## Crystals of space group P2/m: mean nearest-neighbour distance, density and formation energy

The mean nearest-neighbour distance, density and formation energy of 12 crystals of space group P2/m are shown below. They were computed with MACE 0.3.16 at the MACE-MPA-0 level.

| crystal | mean nearest-neighbour distance (Å) | density (g/cm³) | formation energy (eV/atom) |
|---|---|---|---|
| AlAgPt2Mo12 | 2.54 | 11.05 | -0.0120 |
| FeCoNi | 2.48 | 8.46 | 0.0195 |
| TiTa2VC4 | 2.16 | 10.17 | -0.6921 |
| TiPtP2Cl2 | 2.34 | 5.14 | -0.4676 |
| Si5Ge | 2.37 | 2.83 | 0.0050 |
| Fe3CoNi8 | 2.50 | 8.61 | -0.0794 |
| Mg8ZnCdO10 | 2.13 | 4.37 | -2.5004 |
| Ta3RhO8 | 1.97 | 8.87 | -2.4634 |
| MgBe5B4O12 | 1.52 | 3.03 | -2.4892 |
| Pt3RhO8 | 2.01 | 10.21 | -0.6983 |
| ZrTa2Mo3C6 | 2.21 | 10.11 | -0.2952 |
| LiMgHBr2 | 2.34 | 3.09 | -1.1247 |

The mean nearest-neighbour distance ranges from 1.52 Å for MgBe5B4O12 to 2.54 Å for AlAgPt2Mo12. The table shows a tendency. The higher the formation energy, the larger the mean nearest-neighbour distance, in most cases. FeCoNi and AlAgPt2Mo12 are an exception. FeCoNi has the higher formation energy (0.0195 eV/atom against -0.0120 eV/atom). Yet its mean nearest-neighbour distance is smaller, at 2.48 Å against 2.54 Å. Ta3RhO8 and MgBe5B4O12 show how the mean nearest-neighbour distance can differ at a similar formation energy. The formation energy is -2.4634 eV/atom and -2.4892 eV/atom. The mean nearest-neighbour distance is 1.97 Å and 1.52 Å.